### Table of work function and surface energy for films with (10-10) faces

The following work function and surface energy of 13 films with (10-10) faces were calculated with CP2K 2026.2 at the LDA level.

```
crystal,crystal structure,film,work function (eV),surface energy (J/m²)
SiC(10-10),NiAs type,7.4 Å,6.2,3.565
CuO(10-10),wurtzite,5.4 Å,6.2,0.851
B6AsP2N3(10-10),P31m,4.3 Å,5.5,0.754
CdCN2(10-10),R-3m,4.1 Å,5.5,1.079
Co2NiSi6(10-10),P-3m1,13.0 Å,5.0,2.271
NiTe2(10-10),CdI2 type,10.0 Å,4.9,0.681
Ni3Sn(10-10),P6_3/mmc,9.1 Å,4.7,1.692
NiSb(10-10),NiAs type,10.2 Å,4.6,1.107
Zr(10-10),hcp,11.0 Å,4.2,1.910
Al2Ni(10-10),P-3m1,12.0 Å,4.0,1.354
Y(10-10),hcp,9.3 Å,3.6,1.175
Na3Bi(10-10),P6_3/mmc,14.0 Å,3.4,0.714
RbC8(10-10),P6/mmm,12.9 Å,3.3,3.091
```

The table gives no sign of a systematic relation between surface energy and work function.